Ionisation energy, electron affinity and minimum direct gap of films that contain oxygen

The values in the following table are the ionisation energy, electron affinity and minimum direct gap of 13 films that contain oxygen. I obtained them from RPBE calculations carried out in VASP 6.6.1. The structures used here had been relaxed beforehand with PBEsol, not with the method of the calculations themselves.

<table>
<tr><th>crystal</th><th>crystal structure</th><th>film</th><th>ionisation energy (eV)</th><th>electron affinity (eV)</th><th>minimum direct gap (eV)</th></tr>
<tr><td>SiGeO4(001)</td><td>P2_1</td><td>14.0 Å</td><td>7.921</td><td>5.14</td><td>2.8</td></tr>
<tr><td>YScO3(100)</td><td>C2/m</td><td>17.5 Å</td><td>5.766</td><td>1.91</td><td>3.9</td></tr>
<tr><td>Hf3W2O10(001)</td><td>–</td><td>8 Å, W at the surface</td><td>3.662</td><td>3.32</td><td>0.5</td></tr>
<tr><td>GeO2(100)</td><td>P4_2/mnm</td><td>11.1 Å</td><td>8.266</td><td>6.15</td><td>2.1</td></tr>
<tr><td>SiO2(0001)</td><td>P3_221</td><td>7.3 Å</td><td>8.380</td><td>4.62</td><td>3.8</td></tr>
<tr><td>SnO2(110)</td><td>rutile</td><td>6.8 Å</td><td>7.580</td><td>6.30</td><td>1.3</td></tr>
<tr><td>Hf3Ge2O10(001)</td><td>–</td><td>8 Å, Ge at the surface</td><td>6.866</td><td>4.20</td><td>2.7</td></tr>
<tr><td>Zr2Hf3O10(001)</td><td>–</td><td>8 Å, Zr at the surface</td><td>4.894</td><td>1.87</td><td>3.0</td></tr>
<tr><td>AlCuO2(11-20)</td><td>P6_3/mmc</td><td>7.1 Å</td><td>4.410</td><td>2.83</td><td>1.6</td></tr>
<tr><td>NbGaO4(100)</td><td>C2/m</td><td>6.0 Å</td><td>7.372</td><td>3.72</td><td>3.7</td></tr>
<tr><td>ZrO2(110)</td><td>I4_1/amd</td><td>7.1 Å</td><td>5.726</td><td>2.41</td><td>3.3</td></tr>
<tr><td>MgO(10-10)</td><td>P6_3/mmc</td><td>15.1 Å</td><td>5.047</td><td>1.89</td><td>3.2</td></tr>
<tr><td>Sr2HfTiO6(100)</td><td>I4/m</td><td>11.2 Å</td><td>6.031</td><td>2.95</td><td>3.1</td></tr>
</table>

No crystal here exceeds the electron affinity of SnO2(110), which is 6.30 eV, and none falls below that of Zr2Hf3O10(001), which is 1.87 eV. Where one crystal has a larger electron affinity than another, its ionisation energy is usually higher too. Compare Hf3W2O10(001) and YScO3(100). Although the electron affinity of Hf3W2O10(001) (3.32 eV) is larger than that of YScO3(100) (1.91 eV), the ionisation energy of Hf3W2O10(001) (3.662 eV) is lower than that of YScO3(100) (5.766 eV). The 3 crystals that contain germanium have a mean electron affinity of 5.16 eV. The others average 3.18 eV.